Each row of the table below is one of 8 crystals of two elements. The columns give the maximum atomic spin moment and Fermi velocity, which we calculated with r2SCAN in the unnamed plane-wave code. The structures used here came from an earlier relaxation with PBE.

```
crystal   structure  max. spin moment of an atom (μB)  mean Fermi velocity (×10⁵ m/s)
Ni3Ru          R-3m                             0.850                            2.91
FeCo      CsCl type                             3.112                            6.37
Fe2Ni        I4/mmm                             2.899                            4.26
TiCo      CsCl type                             1.401                            4.13
MnPt3    Cu3Au type                             4.089                            4.71
NiPt           C2/m                             0.981                            3.23
CoSi      CsCl type                             0.988                            4.70
TaMn           Cmmm                             2.462                            4.16
```

The highest Fermi velocity in the table belonged to FeCo, with 6.37 ×10⁵ m/s, and the lowest to Ni3Ru, with 2.91 ×10⁵ m/s. As a rule, a larger maximum atomic spin moment went along with a higher Fermi velocity in this table. The rule was a tendency, and it had exceptions. The trend breaks for TaMn and CoSi. Although the maximum atomic spin moment of TaMn is larger (2.462 μB, compared with 0.988 μB for CoSi), the Fermi velocity of TaMn is lower (4.16 ×10⁵ m/s, compared with 4.70 ×10⁵ m/s). Among the crystals, 3 contain nickel. Their mean Fermi velocity was 3.47 ×10⁵ m/s, while the others had a mean Fermi velocity of 4.81 ×10⁵ m/s. With a maximum atomic spin moment of 0.981 μB, NiPt was almost level with CoSi at 0.988 μB. The Fermi velocity, however, was 3.23 ×10⁵ m/s for NiPt and 4.70 ×10⁵ m/s for CoSi.